Here you find 10 crystals of three elements, each with its maximum atomic spin moment and formation energy. These numbers come from PBEsol calculations run in VASP.

| crystal | structure | max. spin moment of an atom (μB) | formation energy (eV/atom) |
|---|---|---|---|
| Mn3Ru3Sn2 | P4mm | 2.81 | 0.18 |
| Mn2ZnAu | P4/mmm | 3.43 | 0.07 |
| Co2NiPt | R3m | 1.73 | 0.04 |
| YMnAl | P4/nmm | 2.39 | −0.16 |
| FePdB2 | Imma | 0.87 | −0.19 |
| FeCoB | Cm | 1.94 | −0.35 |
| Co7PtSi4 | Pmm2 | 0.27 | −0.46 |
| Ti3AlCo4 | Im-3m | 0.50 | −0.49 |
| Hf2Co12P7 | P-6 | 0.61 | −0.89 |
| V2NiO6 | C2/m | 1.45 | −2.01 |

Crystals with a higher formation energy mostly have a larger maximum atomic spin moment as well. This does not hold for Co7PtSi4 and V2NiO6. The formation energy of Co7PtSi4 is higher (−0.46 eV/atom against −2.01 eV/atom), but its maximum atomic spin moment of 0.27 μB is smaller than the 1.45 μB of V2NiO6. Among the entries, 3 crystals contain manganese. Their formation energy averages 0.03 eV/atom, and that of the other crystals −0.62 eV/atom.